Table of volumes per atom across crystals that contain oxygen

The following table gives calculated volumes per atom for 12 crystals that contain oxygen. The calculations used MACE-MPA-0 and were carried out in MACE 0.3.16. Note for newcomers: the mean atomic mass column comes from the chemical formula, not from the calculations. Calculations of this kind do not tell us whether all of these crystals can be made, and some of them exist only on paper.

```
crystal                    volume per atom (Å³)  mean atomic mass (u)
NaIO4 (F-43m)                            23.379                 35.65
Zn4S3O (P3m1)                            18.189                 46.71
SiO2 (P2_1)                              15.798                 20.03
Sr4PdO6 (R-3c)                           15.236                 50.26
ScTaSn2O6 (P4/mmm)                       13.762                 55.93
La2CdGeO6 (P4/mmm)                       13.410                 55.89
Ba2VRuO6 (P4/mmm)                        13.158                 52.27
LaFeO3 (cubic perovskite)                12.346                 48.55
Sr2TaAlO6 (C2/m)                         12.145                 47.92
ZrHf2GeO8 (P-42m)                        10.957                 54.07
Li3PdRu3O8 (R-3m)                        10.584                 37.23
TiRuO3 (R3c)                             10.439                 39.39
```

Of the crystals listed, NaIO4 has the largest volume per atom (23.379 Å³) and TiRuO3 has the smallest volume per atom (10.439 Å³). Comparing the mean atomic mass column with the volume per atom column, we find no clear pattern between the two.